Distance to the site's neighbours and change in volume per atom of point defects in crystals that contain molybdenum

This table lists 8 point defects in crystals that contain molybdenum with their distance to the site's neighbours and change in volume per atom. All values were calculated with r2SCAN+rVV10 in the unnamed plane-wave code.

| crystal | crystal structure | defect | mean distance to neighbours (Å) | change in volume (%) |
|---|---|---|---|---|
| WMo3Te7Se | P3m1 | 14.3% Sb | 2.7693 | -1.689 |
| Al5Mo | R-3c | Ni-doped, cell of 48 atoms | 2.7180 | -0.613 |
| WMo3Te5S3 | Cm | F-doped, cell of 24 atoms | 2.3669 | -0.553 |
| MoO3 | P2_1/m | 8.33% F | 2.0587 | -0.545 |
| MoSeS | P-6m2 | As-doped, cell of 24 atoms | 2.5289 | -0.377 |
| CsLiMoO4 | F-43m | Co-doped, cell of 28 atoms | 1.8890 | 1.646 |
| MoTe2 | P6_3/mmc | Al-doped, cell of 24 atoms | 2.7838 | 1.927 |
| WMoS4 | P-6m2 | Sb-doped, cell of 24 atoms | 2.7635 | 2.976 |

In this table, change in volume per atom and distance to the site's neighbours show no clear relation.